## Notes on zinc-doped crystals that contain magnesium: change in volume per atom, density of states near the Fermi level, distance to the site's neighbours and substitution energy

Each row is one of 7 zinc-doped crystals that contain magnesium. The columns hold the change in volume per atom, density of states near the Fermi level, distance to the site's neighbours and substitution energy. We calculated them in the unnamed plane-wave code with PBEsol.

```
crystal    crystal structure                                                                defect  change in volume (%)  DOS within 0.4 eV of the Fermi level (states/eV per atom)  mean distance to neighbours (Å)  substitution energy (eV)
LiMg7                  P-6m2  Zn-doped, +0.5% biaxial strain in the (0001) plane, cell of 24 atoms                 -1.20                                                       0.38                            3.098                     0.083
Mg2AlIn                 P2/m                                            Zn-doped, cell of 32 atoms                 -0.35                                                       0.39                            3.094                    -0.036
Li7Mg                  P-6m2                                            Zn-doped, cell of 48 atoms                 -2.10                                                       0.45                            2.915                    -0.084
Mg2Ga3Ru                R-3m                                            Zn-doped, cell of 24 atoms                 -0.40                                                       0.39                            2.796                     0.005
MgSi                     P-1                                            Zn-doped, cell of 36 atoms                 -0.71                                                       0.28                            2.748                     0.804
BaMgAgGe2              I-4m2                                            Zn-doped, cell of 45 atoms                  0.07                                                       0.29                            2.683                     0.670
MgB2                  P6/mmm                                            Zn-doped, cell of 72 atoms                 -0.28                                                       0.22                            2.479                     1.216
```

Zn-doped Li7Mg has the highest density of states near the Fermi level in the table, at 0.45 states/eV per atom. Zn-doped MgB2 has the lowest density of states near the Fermi level, at 0.22 states/eV per atom. Compare the substitution energy with the density of states near the Fermi level. On the whole, a higher substitution energy comes with a lower density of states near the Fermi level. We treat the defects as neutral. Atoms added or removed are exchanged with the pure elements, and the energies are given on that basis.